**Comparing crystals of space group Cm that contain arsenic by mean nearest-neighbour distance and band gap**

Here are 8 crystals of space group Cm that contain arsenic with their mean nearest-neighbour distance and band gap. Every value comes from a PBE calculation run in the unnamed code.

```
crystal      mean nearest-neighbour distance (Å)  band gap (eV)
Al3Ga3As4P2                                 2.42           1.30
Al4SbAs2P                                   2.46           0.96
Al6Sb3As2P                                  2.50           0.38
AlGa3SbAs2P                                 2.47           0.25
AlGa4Sb3AsP                                 2.53           0.18
AlGa2In3As6                                 2.53           0.00
Ga4SbAs2P                                   2.46           0.00
In4SbAs2P                                   2.65           0.00
```

Crystals with a larger mean nearest-neighbour distance tend to have a smaller band gap, though not in every case. Not every crystal fits. Al6Sb3As2P has a mean nearest-neighbour distance of 2.50 Å and Ga4SbAs2P one of 2.46 Å, so the mean nearest-neighbour distance of Al6Sb3As2P is larger. Yet the band gap of Al6Sb3As2P is larger: 0.38 eV against 0.00 eV.